**Calculated values: outward shift of the neighbours and defect formation energy of carbon vacancies in crystals that contain carbon**

Calculations with PET-OMat-S, performed in UPET 0.3.1, provide the outward shift of the neighbours and defect formation energy of the 12 carbon vacancies in crystals that contain carbon shown below.

```
crystal,crystal structure,defect,mean outward shift of neighbours (Å),defect formation energy (eV)
Si4Ge3Sn2C3,P3m1,"C vacancy (site 2 of 3), cell of 35 atoms",-0.6,0.2
Si5GeC4,Cm,"C vacancy (site 3 of 4), cell of 29 atoms",-0.1,2.9
TaNbCN,R3m,"C vacancy, cell of 27 atoms",0.0,0.9
Nb2CS,P6_3/mmc,"C vacancy, cell of 31 atoms",0.0,1.3
Nb2CN,Imm2,"C vacancy, cell of 31 atoms",0.0,1.8
TaNbC2,P-6m2,"C vacancy (next to 2 Nb and 3 Ta), cell of 31 atoms",0.0,1.6
SiC,Imm2,"C vacancy, +2.25% biaxial strain in the (110) plane, cell of 31 atoms",0.0,3.2
Si2PbC3,P6_3mc,"C vacancy (next to 4 Si), cell of 35 atoms",0.1,2.9
HfTa3C4,Pm-3m,"C vacancy (next to 2 Hf and 4 Ta), cell of 31 atoms",0.1,0.6
ZrHf3C3N,Pmmm,"C vacancy (next to 6 Hf), cell of 31 atoms",0.1,2.0
Ga2CO,P3m1,"C vacancy, cell of 35 atoms",0.1,-0.6
Si5PbC6,Cm,"C vacancy (site 2 of 6), cell of 23 atoms",0.4,1.8
```

Within this set, the outward shift of the neighbours does not follow the defect formation energy in any recognizable way. Separating the 5 crystals that contain silicon from the rest gives mean defect formation energy values of 2.2 eV and 1.1 eV respectively.

Only neutral defects are treated, and the energies assume exchange of atoms with the pure elements.